The table lists the heat capacity at 300 K and Young's modulus of 14 crystals of space group P-43m, calculated with PBEsol in VASP.

| crystal | isobaric heat capacity at 300 K (J/(K·mol of atoms)) | Young's modulus (GPa) |
|---|---|---|
| Ga3BN4 | 16.08 | 343.87 |
| GaB3P4 | 17.29 | 265.74 |
| Si7Ge | 20.40 | 147.89 |
| Zn4SeO3 | 21.62 | 91.86 |
| Li4Al4SiGe3 | 21.93 | 120.96 |
| Ga3BAs4 | 22.31 | 129.63 |
| Al4SbAs3 | 22.34 | 91.34 |
| Li4Zn4As3P | 22.83 | 111.84 |
| Nb4Fe4Sb3As | 22.97 | 233.68 |
| In4BiP3 | 23.32 | 65.73 |
| Sc4Ni3PdSb4 | 23.67 | 164.14 |
| Cu4IBr3 | 24.50 | 38.13 |
| Mg4Ag3AuSb4 | 24.72 | 59.87 |
| Mg4Ag4Sb3As | 24.76 | 48.77 |

Ga3BN4 has the highest Young's modulus in the table (343.87 GPa), and Cu4IBr3 has the lowest (38.13 GPa). As a rule, a higher Young's modulus goes with a lower heat capacity at 300 K in this table. One exception: Nb4Fe4Sb3As has a higher Young's modulus than Zn4SeO3 (233.68 GPa against 91.86 GPa), while its heat capacity at 300 K is higher (22.97 J/(K·mol of atoms) against 21.62 J/(K·mol of atoms)). Averaged over the 3 crystals that contain gallium, the Young's modulus is 246.41 GPa. The remaining crystals average 106.75 GPa.